The following table contains calculated elastic constant C12, band gap and Young's modulus for 10 crystals that contain antimony. The calculations were done with PBE in VASP.

```
crystal                C12 (GPa)  band gap (eV)  Young's modulus (GPa)
Li3SbS4 (P-43m)              2.1           2.59                   14.7
Na3SbSe4 (I-43m)            13.6           0.97                   16.4
Mg2CdSbCl3 (P4/mmm)         19.3           0.00                   58.8
InSb (rock salt)            20.4           0.00                   36.2
Al2SbP (P-4m2)              24.6           0.61                   91.0
Al2GaSb3 (P3m1)             28.9           0.37                   72.3
GaIn2Sb2P (P3m1)            29.6           0.00                   61.7
MgPtSb (half-Heusler)       68.8           0.00                   91.7
WMoSb2 (P-6m2)              86.5           0.00                  187.5
Ta3Sb (Pm-3n)              103.3           0.00                  217.9
```

In general, the Young's modulus is higher where the elastic constant C12 is higher, though not in every case. This does not hold for GaIn2Sb2P and Al2SbP. Although the elastic constant C12 of GaIn2Sb2P is higher (29.6 GPa compared with 24.6 GPa), its Young's modulus of 61.7 GPa is lower than the 91.0 GPa of Al2SbP. The elastic constant C12 ranges from 2.1 GPa for Li3SbS4 to 103.3 GPa for Ta3Sb.

With PBE, calculated band gaps usually come out smaller than experiment.